# The maximum shift of a host atom and outward shift of the neighbours of point defects in crystals that contain gallium as calculated

This table holds calculated maximum shift of a host atom and outward shift of the neighbours for 20 point defects in crystals that contain gallium. I ran the calculations in GPAW at the PBE level.

```
crystal,crystal structure,defect,max. shift of a host atom (Å),mean outward shift of neighbours (Å)
GaGeTe,–,"Ga vacancy, sheet, cell of 23 atoms",1.44,-0.09
GaCuSeS,I2_12_12_1,"S vacancy, cell of 31 atoms",0.71,0.12
Al3Ga5As8,P3m1,"Ga vacancy (site 3 of 5), cell of 47 atoms",0.34,-0.22
AlGa2InAs4,Pm,"Ga-on-Al antisite, cell of 32 atoms",0.02,0.01
CsGaS2,C2/c,"S vacancy, cell of 31 atoms",0.31,-0.18
Ga5In2As7,Cm,"Ga vacancy (site 3 of 5), cell of 27 atoms",0.28,-0.22
Ga2SeS,–,"S-on-Se antisite, sheet, cell of 36 atoms",0.04,-0.03
GaAs,NiAs type,"As vacancy, cell of 35 atoms",0.32,0.31
AlGa2As3,I-4m2,"Ga vacancy, cell of 53 atoms",0.17,-0.16
Ga2NiS4,–,"Ni vacancy, sheet, cell of 27 atoms",0.09,0.02
GaInTe2,–,"In vacancy (site 2 of 2), sheet, cell of 35 atoms",0.87,0.12
GaInAs2,R3m,"As-on-In antisite (site 2 of 2), cell of 32 atoms",0.04,-0.02
Ga7Te10,R32,"Te vacancy (site 1 of 5), cell of 33 atoms",1.26,0.04
AlGaCu2S4,P-3m1,"Ga vacancy, cell of 31 atoms",0.43,0.03
AlGa5As6,Cm,"Al-on-As antisite (site 2 of 4), cell of 36 atoms",0.11,0.04
AlGaIn2As4,Pmm2,"Al vacancy, cell of 31 atoms",0.23,-0.21
Al2GaAs2P,P3m1,"Al-on-Ga antisite, cell of 24 atoms",0.01,-0.01
Ga2TeSe,–,"Se vacancy, sheet, cell of 35 atoms",0.21,-0.18
MnGa4,Im-3m,"Mn vacancy, cell of 29 atoms",0.11,-0.10
GaS,–,"Ga-on-S antisite, sheet, cell of 36 atoms",0.24,0.21
```

Knowing the outward shift of the neighbours of a crystal in this table tells little about its maximum shift of a host atom.